## Calculated ionisation energy, electron affinity and mean nearest-neighbour distance for films that contain oxygen

We calculated ionisation energy, electron affinity and mean nearest-neighbour distance for 15 films that contain oxygen. All values come from PBE calculations carried out in GPAW.

| crystal | crystal structure | film | ionisation energy (eV) | electron affinity (eV) | mean nearest-neighbour distance (Å) |
|---|---|---|---|---|---|
| MgCdO2(110) | P4/mmm | 9.2 Å | 4.3 | 3.8 | 2.193 |
| Sr2HfSnO6(100) | I4/m | 5.8 Å | 5.4 | 2.5 | 2.102 |
| Mg2ZnO3(001) | Immm | 13.6 Å | 4.4 | 3.0 | 2.077 |
| ZrHfO4(100) | Cmmm | 10.4 Å | 6.9 | 4.4 | 2.035 |
| ZrTiPb2O6(010) | Amm2 | 12.0 Å | 5.3 | 2.9 | 2.026 |
| ZnO(110) | rock salt | 6.1 Å | 5.2 | 5.2 | 2.020 |
| ZrHf3O8(010) | Cmmm | 6.9 Å | 7.5 | 3.7 | 2.003 |
| SnO2(001) | rutile | 4.9 Å | 6.2 | 5.8 | 1.983 |
| Zr3Ti2O10(100) | – | 9 Å, Ti at the surface | 6.0 | 4.3 | 1.973 |
| Ta2O5(010) | Pmmn | 6.6 Å | 5.6 | 3.7 | 1.939 |
| ZnCdO2(11-20) | P3m1 | 3.4 Å | 5.8 | 4.4 | 1.938 |
| TeO3(100) | Pnma | 10.6 Å | 8.9 | 8.4 | 1.899 |
| GeO2(001) | rutile | 7.3 Å | 7.0 | 6.6 | 1.858 |
| HgAs2O6(11-20) | P-31m | 5.0 Å | 7.3 | 4.7 | 1.809 |
| ZnSO4(100) | I-4 | 5.0 Å | 8.2 | 3.9 | 1.557 |

Among these crystals, MgCdO2(110) has the largest mean nearest-neighbour distance, 2.193 Å, and ZnSO4(100) has the smallest, 1.557 Å. Crystals with a higher ionisation energy tend to have a smaller mean nearest-neighbour distance, though not in every case. A departure from this pattern is seen for ZrHfO4(100) and Ta2O5(010). Their ionisation energies are 6.9 eV and 5.6 eV, so ZrHfO4(100) has the higher ionisation energy, but the mean nearest-neighbour distances are 2.035 Å and 1.939 Å, so the mean nearest-neighbour distance of ZrHfO4(100) is larger.